Below are the minimum direct gap and density of 7 crystals that contain indium. All values were calculated with PBE using Quantum ESPRESSO.

| crystal | structure | minimum direct gap (eV) | density (g/cm³) |
|---|---|---|---|
| LuGa2InO6 | Cm | 2.0 | 7.1 |
| AlGaIn2N4 | I-42m | 0.7 | 5.9 |
| Y2Sc2InN5 | R3m | 1.2 | 5.8 |
| Al3Ga2In3N8 | P3m1 | 0.5 | 5.5 |
| Al2GaIn2N5 | R3m | 0.8 | 5.4 |
| SrIn2SbP | P6_3mc | 0.4 | 5.1 |
| AlIn3SbP3 | Amm2 | 0.2 | 4.5 |

With 7.1 g/cm³, LuGa2InO6 has the highest density listed, while AlIn3SbP3 has the lowest at 4.5 g/cm³. As a rule, a higher density goes with a larger minimum direct gap in this table, though not in every case.

One exception is AlGaIn2N4: its density is higher than that of Y2Sc2InN5 (5.9 g/cm³ against 5.8 g/cm³), yet its minimum direct gap is smaller (0.7 eV against 1.2 eV). The 4 crystals that contain gallium have a mean density of 6.0 g/cm³, the others one of 5.1 g/cm³.

Volumes from PBE are usually slightly larger than measured ones, which makes the densities slightly too low.